### Calculated elastic constant C33, elastic constant C11 and elastic constant C12 of crystals that contain niobium

All values in the table were calculated with SevenNet-0 using SevenNet 0.13.0. They cover the elastic constant C33, elastic constant C11 and elastic constant C12 of 10 crystals that contain niobium.

```
crystal              C33 (GPa)  C11 (GPa)  C12 (GPa)
NbMoN2 (P-6m2)          592.88     374.67     257.39
TaNbN2 (P-6)            518.27     335.74     246.26
TaNbN (P3m1)            432.41     360.00     189.51
TaNb3CN3 (P3m1)         333.57     251.72     179.52
CaNb2PbO6 (P4/mmm)      313.42     305.71      96.47
ZrTi2NbO8 (I-4m2)       288.00     244.66     148.42
Ba3Zr2NbO9 (P4/mmm)     283.18     278.78      86.89
TiNbO4 (P-4m2)          167.34     245.89     210.17
Nb2S5 (I4/mmm)           62.47     118.93      81.10
Ba2TiNbSe6 (P-3m1)       61.93      45.69      26.05
```

In the table, Ba2TiNbSe6 has the lowest elastic constant C12, 26.05 GPa, and NbMoN2 the highest, 257.39 GPa. Where the elastic constant C12 is higher, the elastic constant C33 is usually higher too. The trend does not hold for TiNbO4 compared with CaNb2PbO6. With an elastic constant C12 of 210.17 GPa against 96.47 GPa, TiNbO4 still has the lower elastic constant C33, 167.34 GPa against 313.42 GPa. The 4 crystals that contain nitrogen have a mean elastic constant C12 of 218.17 GPa. For the others, the mean is 108.18 GPa.